The table holds calculated minimum direct gaps for 10 crystals of three elements. The method was PBE, and the program was FLEUR MaX-R8.1. Before these calculations, the structures had been relaxed with PBEsol. Unlike the other values, the mean atomic mass follows directly from the formula.

| crystal | mean atomic mass (u) | minimum direct gap (eV) |
|---|---|---|
| YPtSb (half-Heusler) | 135.25 | 0.39 |
| CdPbS2 (Pmn2_1) | 95.93 | 1.52 |
| ZnCdSe2 (R3m) | 83.93 | 0.74 |
| RbTlO2 (R-3m) | 80.46 | 1.15 |
| LuCuS2 (P3m1) | 75.66 | 1.88 |
| MgPbS2 (R-3m) | 73.91 | 1.42 |
| TaAlO4 (Cmmm) | 45.32 | 1.96 |
| Zr3N2O3 (Cmcm) | 43.71 | 2.97 |
| Al2InN3 (Cc) | 35.13 | 2.09 |
| ScAl5N6 (P3m1) | 21.99 | 3.07 |

Crystals with a higher mean atomic mass mostly have a smaller minimum direct gap. The trend fails for CdPbS2 and RbTlO2. Their mean atomic mass values are 95.93 u and 80.46 u. Their minimum direct gap values are 1.52 eV and 1.15 eV. The minimum direct gap of CdPbS2 is larger, although its mean atomic mass is higher. ScAl5N6 has the largest minimum direct gap in the table, 3.07 eV. The smallest minimum direct gap belongs to YPtSb, with 0.39 eV.